Calculated electron affinity and band gap of films with (11-20) faces

Below are 9 films with (11-20) faces with their electron affinity and band gap. All values come from r2SCAN calculations run in the unnamed code. Structures come from an earlier relaxation with PBEsol.

```
crystal             crystal structure             film  electron affinity (eV)  band gap (eV)
Si2Ge3Sn(11-20)                  P3m1  4.0 Å, H-capped                   2.826            2.3
AlAgS2(11-20)                    P3m1            8.7 Å                   4.144            1.9
LaCoO3(11-20)                    R-3c            8.1 Å                   4.940            0.3
Cd2H2BrClO2(11-20)               P3m1            3.7 Å                   3.776            3.9
MgGaInO4(11-20)                   R3m            5.0 Å                   3.908            2.1
In2AgAuO4(11-20)                P-6m2            6.6 Å                   4.524            0.2
CdSnO3(11-20)                     R-3           11.0 Å                   5.503            1.6
ScInO3(11-20)                     R3c            8.1 Å                   4.261            2.6
Ga3AlAs4(11-20)                   R3m            6.0 Å                   4.874            0.4
```

At the two ends of the electron affinity range are CdSnO3(11-20), with 5.503 eV, and Si2Ge3Sn(11-20), with 2.826 eV. The band gap and the electron affinity tend to move in opposite directions: where the band gap is larger, the electron affinity is usually smaller.

An exception appears with CdSnO3(11-20), whose band gap of 1.6 eV exceeds that of In2AgAuO4(11-20) (0.2 eV). Its electron affinity, 5.503 eV, is nevertheless larger than that of In2AgAuO4(11-20), 4.524 eV. ScInO3(11-20) and MgGaInO4(11-20) also go against the trend: ScInO3(11-20) has the larger band gap (2.6 eV against 2.1 eV), yet its electron affinity is larger than that of MgGaInO4(11-20) (4.261 eV against 3.908 eV).